For 8 crystals of space group P-43m that contain molybdenum, the table gives the lattice parameters a that PBE calculations in VASP 6.6.1 yield. The formula alone fixes the mean atomic mass, so this column does not depend on the calculations.

```
crystal	mean atomic mass (u)	a (Å)
MoSi3C4	29	4.50
Mo3SiC4	45	4.62
V3Co4MoSi4	50	5.45
VCo4Mo3Si4	57	5.52
MnAlCoMo	59	5.87
Co3Ni5Mo4Sn4	83	6.11
Rb4MoS4	63	6.76
Rb4MoSe4	84	7.02
```

As a rule, the mean atomic mass is higher where the lattice parameter a is larger. Rb4MoS4 runs against this tendency: its lattice parameter a is larger than that of Co3Ni5Mo4Sn4 (6.76 Å against 6.11 Å), yet its mean atomic mass is lower (63 u against 83 u). The 4 crystals that contain silicon have a mean lattice parameter a of 5.02 Å, the others a mean of 6.44 Å.